# Calculated Poisson's ratio, effective electron mass, formation energy and Grüneisen parameter of crystals that contain tellurium

Listed below are the Poisson's ratio, effective electron mass, formation energy and Grüneisen parameter of 12 crystals that contain tellurium, as calculated using PBEsol and the VASP code.

```
crystal            Poisson's ratio  electron mass (mₑ)  formation energy (eV/atom)  Grüneisen parameter at 300 K
ZnAl2Te4 (I-4)              0.2474                0.32                       -0.40                         0.647
Zn4Te3S (P-43m)             0.3006                0.10                       -0.46                         0.890
Zn3Te2S (I-4m2)             0.3015                0.10                       -0.49                         0.888
Zn2TeSe (P-4m2)             0.3026                0.09                       -0.51                         0.849
Rb6TeSe2 (Immm)             0.3052                0.30                       -1.03                         1.347
MgZn2TeS2 (P3m1)            0.3214                0.15                       -0.82                         0.714
ZnCdTe2 (P-4m2)             0.3255                0.07                       -0.38                         0.734
MgZnTe2 (P-4m2)             0.3328                0.13                       -0.59                         0.565
LiIn2AgTe4 (I-4)            0.3380                0.10                       -0.40                         0.552
MgCd2Te2Se (P3m1)           0.3495                0.09                       -0.60                         0.448
Cd4TeSe3 (Cm)               0.3668                0.05                       -0.50                         0.330
Cd4TeS3 (Cm)                0.3675                0.09                       -0.53                         0.361
```

Crystals with a higher Poisson's ratio tend to have a smaller Grüneisen parameter. Not all crystals follow this pattern. The Poisson's ratio is higher for Rb6TeSe2 (0.3052) than for ZnAl2Te4 (0.2474), whereas the Grüneisen parameter of Rb6TeSe2 (1.347) is larger than that of ZnAl2Te4 (0.647). Among the crystals considered, Rb6TeSe2 has the largest Grüneisen parameter (1.347) and Cd4TeSe3 the smallest (0.330).